**Maximum shift of a host atom, density of states near the Fermi level, defect formation energy and outward shift of the neighbours across a set of tungsten vacancies**

For 10 tungsten vacancies I calculated the maximum shift of a host atom, density of states near the Fermi level, defect formation energy and outward shift of the neighbours with PBE, using the unnamed plane-wave code. The results are in the table.

| crystal | crystal structure | defect | max. shift of a host atom (Å) | DOS within 0.4 eV of the Fermi level (states/eV per atom) | defect formation energy (eV) | mean outward shift of neighbours (Å) |
|---|---|---|---|---|---|---|
| W2MoN3 | R32 | W vacancy, cell of 23 atoms | 0.1 | 0.451 | -2.13 | 0.064 |
| HfW5N6 | P-31m | W vacancy (site 3 of 3), cell of 35 atoms | 0.1 | 0.359 | -1.17 | 0.033 |
| TaWSe4 | – | W vacancy, sheet, cell of 35 atoms | 0.2 | 0.499 | 3.89 | 0.011 |
| Ni3W2Si | P6_3/mmc | W vacancy, cell of 35 atoms | 0.0 | 0.938 | 2.83 | -0.012 |
| W2MoSi4Ge2 | Imm2 | W vacancy, cell of 26 atoms | 0.1 | 0.182 | 2.56 | -0.024 |
| TaW2 | Fmmm | W vacancy, −1.2% biaxial strain in the (001) plane, cell of 35 atoms | 0.1 | 0.596 | 4.01 | -0.027 |
| TiW7 | P2/m | W vacancy (site 3 of 4), cell of 31 atoms | 0.1 | 0.656 | 3.94 | -0.042 |
| Nb2W3 | Fmmm | W vacancy (8-fold site), cell of 34 atoms | 0.1 | 0.664 | 3.93 | -0.042 |
| W3MoSi8 | Cmmm | W vacancy (site 1 of 2), cell of 35 atoms | 0.1 | 0.135 | 3.15 | -0.044 |
| Ta3W4 | R3 | W vacancy (site 2 of 2), cell of 34 atoms | 0.1 | 0.697 | 3.94 | -0.057 |

- Crystals with a higher defect formation energy mostly had a smaller outward shift of the neighbours.
- The W vacancy in TaW2 and the W vacancy in W3MoSi8 did not fit this. The defect formation energy of the W vacancy in TaW2 was higher (4.01 eV against 3.15 eV), but its outward shift of the neighbours was larger, -0.027 Å against -0.044 Å.
- Similar defect formation energy did not mean similar outward shift of the neighbours here: the W vacancy in TaWSe4 and the W vacancy in Nb2W3 had 3.89 eV and 3.93 eV, but 0.011 Å and -0.042 Å.
- The W vacancy in TaW2 had the highest defect formation energy in the table (4.01 eV), and the W vacancy in W2MoN3 had the lowest defect formation energy (-2.13 eV).

Defect energies were computed for neutral defects, with atoms exchanged with the pure elements.